The following table gathers 9 crystals that contain vanadium, together with their Young's modulus and Debye temperature as calculated at the MACE-MPA-0 level in MACE.

| crystal | Young's modulus (GPa) | elastic Debye temperature (K) |
|---|---|---|
| ScVSi2 (Pmma) | 42 | 257.3 |
| NaV2S4 (P2/m) | 49 | 306.2 |
| NbVMo2 (P4/mmm) | 175 | 359.4 |
| HfVMn2 (Heusler) | 175 | 352.4 |
| Hf2VIrO8 (Cmm2) | 214 | 449.1 |
| ZrTiV2Co4Si4 (Pm) | 223 | 522.9 |
| Ti2V2CN (Pm) | 263 | 639.2 |
| V2SiSnO8 (Imm2) | 264 | 684.4 |
| VRu3 (Cu3Au type) | 295 | 451.3 |

As for the Young's modulus, the two ends of the range are marked by VRu3 with 295 GPa and by ScVSi2 with 42 GPa. On the whole, the Debye temperature rises along with the Young's modulus: where the Young's modulus is higher, the Debye temperature is usually higher too. You can see an exception in VRu3 and Ti2V2CN: VRu3 has the higher Young's modulus of the two, 295 GPa compared with 263 GPa, and still its Debye temperature (451.3 K) is lower than that of Ti2V2CN (639.2 K).